**Distance to the site's neighbours and maximum atomic spin moment for a set of point defects in crystals that contain nitrogen**

Each row gives distance to the site's neighbours and maximum atomic spin moment for one of 14 point defects in crystals that contain nitrogen. The values come from PBE calculations in GPAW 26.7.0.

| crystal | crystal structure | defect | mean distance to neighbours (Å) | max. spin moment of an atom (μB) |
|---|---|---|---|---|
| Ge3N4 | I-43d | Al-doped, cell of 28 atoms | 1.8788 | 0.0 |
| Si2GeN4 | I-42d | 25% In | 2.0421 | 0.1 |
| Ge2N2O | Cmc2_1 | 25% H | 1.7763 | 0.1 |
| Ge2SiN4 | I-42d | Bi-doped, cell of 28 atoms | 2.1907 | 0.1 |
| Mg2SiGeN4 | Pc | S-doped, cell of 32 atoms | 2.3263 | 0.1 |
| AlN | wurtzite | Pb-doped, −1.5% biaxial strain in the (0001) plane, cell of 36 atoms | 2.2283 | 0.1 |
| Si2N2O | Cmc2_1 | 25% Bi | 2.2125 | 0.2 |
| BN | – | Ge-doped, sheet, cell of 32 atoms | 1.8373 | 0.2 |
| Si3Ge3N8 | Pm | Se-doped, cell of 28 atoms | 2.4315 | 0.2 |
| Si5GeN8 | Pm | S-doped, cell of 28 atoms | 2.3232 | 0.2 |
| Mg4TiN4 | P-43m | 25% C | 2.2365 | 0.2 |
| Si3N4 | P31c | O-doped, cell of 28 atoms | 1.8398 | 0.3 |
| SrFeNO2 | P4/mmm | 25% C | 1.8009 | 2.2 |
| MnSiN2 | Pna2_1 | Bi-doped, cell of 32 atoms | 2.2467 | 3.9 |

Se-doped Si3Ge3N8 has the largest distance to the site's neighbours in the table, at 2.4315 Å. Ge2N2O with 25% H has the smallest, at 1.7763 Å. Knowing the distance to the site's neighbours of a crystal here says little about its maximum atomic spin moment.